## Results for crystals of three elements: formation energy, density and volume per atom

The table below lists the formation energy, density and volume per atom of 15 crystals of three elements, as calculated with MACE-MPA-0+D3(BJ) in MACE 0.3.16. The mean atomic mass is included for reference. It is determined by the formula, not by the calculations.

| crystal | structure | formation energy (eV/atom) | mean atomic mass (u) | density (g/cm³) | volume per atom (Å³) |
|---|---|---|---|---|---|
| Bi4Te3Se3 | Pm | -0.30 | 146 | 7.89 | 30.64 |
| Sn3Se2S4 | P-1 | -0.51 | 71 | 5.10 | 23.23 |
| Ca3As2O8 | R-3m | -2.49 | 31 | 3.97 | 12.80 |
| SiCO4 | F-43m | -1.84 | 17 | 2.15 | 13.39 |
| HfSnO4 | I4_1/amd | -2.57 | 60 | 7.56 | 13.22 |
| ScGa2N3 | Imm2 | -0.94 | 38 | 5.11 | 12.27 |
| Li8TiO6 | P6_3cm | -2.36 | 13 | 2.33 | 9.46 |
| Si2GeO6 | C222 | -2.57 | 25 | 2.83 | 14.64 |
| CdPb3O4 | P4mm | -1.16 | 100 | 8.62 | 19.23 |
| MgZn2Se3 | P3m1 | -0.86 | 65 | 4.53 | 23.97 |
| MgSnO2 | P4mm | -1.93 | 44 | 4.24 | 17.13 |
| HfSO | P2_13 | -2.79 | 76 | 8.40 | 14.93 |
| MgZnS2 | P-4m2 | -1.18 | 38 | 3.06 | 20.89 |
| HfSn3S8 | C2/m | -0.82 | 66 | 4.96 | 22.06 |
| Zn2NCl | Pna2_1 | -0.56 | 45 | 4.45 | 16.83 |

The data indicate that formation energy and volume per atom tend to increase together. A higher formation energy is mostly accompanied by a larger volume per atom. The tendency is not followed by ScGa2N3 and HfSO. Here ScGa2N3 has the higher formation energy, -0.94 eV/atom compared with -2.79 eV/atom, while its volume per atom of 12.27 Å³ is smaller than the value of 14.93 Å³ for HfSO. For the 8 crystals in the table that contain oxygen, the mean formation energy amounts to -2.21 eV/atom. The remaining crystals average -0.74 eV/atom.